## Crystals that contain silicon: mean nearest-neighbour distance and c-axis Drude plasma energy

Here is what I got for 10 crystals that contain silicon. The table lists their mean nearest-neighbour distance and c-axis Drude plasma energy, all calculated with PBE in VASP.

| crystal | structure | mean nearest-neighbour distance (Å) | c-axis Drude plasma energy (eV) |
|---|---|---|---|
| YCo2Si2 | I4/mmm | 2.421 | 4.687 |
| ScCo2Si2 | I4/mmm | 2.377 | 4.781 |
| LaRuSi3 | I4mm | 2.529 | 4.830 |
| LaCo2Si2 | I4/mmm | 2.464 | 5.003 |
| LuOs2Si2 | I4/mmm | 2.549 | 5.199 |
| CaNi2Si2 | I4/mmm | 2.468 | 5.300 |
| CaPd2Si2 | I4/mmm | 2.591 | 5.385 |
| LaRu2Si2 | I4/mmm | 2.569 | 5.414 |
| YOs2Si2 | I4/mmm | 2.560 | 5.425 |
| YPd2Si2 | I4/mmm | 2.550 | 6.674 |

In general, the c-axis Drude plasma energy and the mean nearest-neighbour distance go up together here. Where the c-axis Drude plasma energy is higher, the mean nearest-neighbour distance tends to be larger too. It doesn't hold for every pair. For YPd2Si2 I get a c-axis Drude plasma energy of 6.674 eV and a mean nearest-neighbour distance of 2.550 Å, for CaPd2Si2 a c-axis Drude plasma energy of 5.385 eV and a mean nearest-neighbour distance of 2.591 Å, so YPd2Si2 has the higher c-axis Drude plasma energy but its mean nearest-neighbour distance is smaller. YPd2Si2 has the highest c-axis Drude plasma energy in the table at 6.674 eV, and YCo2Si2 has the lowest c-axis Drude plasma energy at 4.687 eV. Along ScCo2Si2 4.781 eV, YCo2Si2 4.687 eV, LaCo2Si2 5.003 eV there is no steady trend in the c-axis Drude plasma energy, even though only one element moves down the group. Taking only the 3 crystals that contain cobalt, the average c-axis Drude plasma energy is 4.824 eV. The remaining crystals average 5.461 eV.